Calculated outward shift of the neighbours, gap between filled and empty levels and maximum shift of a host atom for point defects in crystals that contain hafnium

The numbers below are calculated, not measured. They give outward shift of the neighbours, gap between filled and empty levels and maximum shift of a host atom for 10 point defects in crystals that contain hafnium, from LDA runs in VASP.

| crystal | crystal structure | defect | mean outward shift of neighbours (Å) | gap between filled and empty levels (eV) | max. shift of a host atom (Å) |
|---|---|---|---|---|---|
| HfPdSn | half-Heusler | Pd vacancy, cell of 23 atoms | -0.1 | 0.07 | 0.11 |
| ZrHfNi2Sn2 | R3m | Ni vacancy (next to 1 Hf, 4 Sn and 3 Zr), cell of 23 atoms | 0.0 | 0.06 | 0.09 |
| HfSi2N4 | Pm | N vacancy (site 2 of 8), cell of 27 atoms | 0.0 | 0.00 | 0.45 |
| HfSnO4 | P2_1/m | O vacancy (next to 3 Sn), cell of 23 atoms | 0.0 | 1.40 | 0.28 |
| HfSn2Se2S4 | P3m1 | Se-on-Sn antisite (next to 3 S and 3 Se), cell of 36 atoms | 0.0 | 0.48 | 0.03 |
| HfO2 | P4_2/mnm | O vacancy, cell of 23 atoms | 0.0 | 0.88 | 0.04 |
| ZrHfO4 | P2_1/c | Zr-on-Hf antisite, cell of 36 atoms | 0.0 | 3.67 | 0.02 |
| HfGeSn2O8 | Cmm2 | Sn vacancy (site 2 of 2), cell of 23 atoms | 0.2 | 0.00 | 0.37 |
| HfGeO4 | Cmmm | Hf vacancy, cell of 23 atoms | 0.2 | 0.00 | 0.45 |
| HfS2 | – | S vacancy, sheet, cell of 35 atoms | 0.4 | 0.00 | 0.37 |

I split the table. The 5 crystals that contain oxygen average 1.19 eV in gap between filled and empty levels. The remaining ones average 0.12 eV. If you sort by maximum shift of a host atom, the gap between filled and empty levels mostly drops as you go. A larger maximum shift of a host atom tends to mean a smaller gap between filled and empty levels. It doesn't hold for every pair. The O vacancy in HfSnO4 has a maximum shift of a host atom of 0.28 Å and the Ni vacancy in ZrHfNi2Sn2 one of 0.09 Å. Still, the gap between filled and empty levels of the O vacancy in HfSnO4 (1.40 eV) is larger than that of the Ni vacancy in ZrHfNi2Sn2 (0.06 eV).